Crystals of space group F-43m that contain tin: minimum optical phonon frequency, elastic constant C12, elastic constant C44 and elastic constant C11

The table lists the minimum optical phonon frequency, elastic constant C12, elastic constant C44 and elastic constant C11 of 7 crystals of space group F-43m that contain tin, all calculated with PET-OMat-S in UPET.

```
crystal,min. optical phonon at Γ (cm⁻¹),C12 (GPa),C44 (GPa),C11 (GPa)
Ni2CuSn,152.2,151,83.3,138.34
Li2CuSn,134.6,44,54.0,74.19
CoCuAgSn,119.0,112,48.4,111.35
Cu2AgSn,91.7,101,22.2,81.90
MnAlPtSn,79.1,108,25.3,61.45
CuAgAuSn,78.3,90,18.3,73.76
InAuPdSn,26.0,94,9.4,55.52
```

The highest minimum optical phonon frequency belongs to Ni2CuSn (152.2 cm⁻¹) and the lowest to InAuPdSn (26.0 cm⁻¹). The elastic constant C44 and the minimum optical phonon frequency largely go together: a higher elastic constant C44 usually comes with a higher minimum optical phonon frequency. Not every pair fits, however. Compared with Cu2AgSn, MnAlPtSn has the higher elastic constant C44, 25.3 GPa against 22.2 GPa, and still its minimum optical phonon frequency of 79.1 cm⁻¹ is lower than the 91.7 cm⁻¹ of Cu2AgSn.

These results say nothing about whether every crystal listed can be synthesised, and some are known only as computed structures.